Calculations with PBEsol in GPAW provided the change in volume per atom and distance to the site's neighbours of 10 point defects in crystals that contain germanium, which are summarized in the table below.

```
crystal    crystal structure                                                              defect  change in volume (%)  mean distance to neighbours (Å)
NaGe5                P-42_1m                                                              10% In                   4.4                           2.9198
WSiGe                   C2/m                                          Al-doped, cell of 36 atoms                   0.4                           2.6835
Si4GeC                  P3m1  In-doped, −2% biaxial strain in the (0001) plane, cell of 24 atoms                   1.9                           2.5122
Si5Ge7                    R3                                           P-doped, cell of 24 atoms                  -0.2                           2.3822
BaHfGe2Cl                 Cc                                                              25% Sn                   3.5                           2.8385
Ge3Sn                    R3m                                           P-doped, cell of 28 atoms                  -0.1                           2.5323
Rb2GeS3                 C2/m                                                            5.56% Br                   1.5                           2.8184
GeC              zinc blende                                                               25% P                  16.1                           2.3055
Si2Ge9Sn                P3m1                                          Sb-doped, cell of 48 atoms                   0.3                           2.6333
Ba2Ge                   Pnma                                          Al-doped, cell of 24 atoms                   0.9                           3.5896
```

The distance to the site's neighbours ranges from 2.3055 Å for GeC with 25% P to 3.5896 Å for Al-doped Ba2Ge. No clear connection between the change in volume per atom and the distance to the site's neighbours can be seen in these data.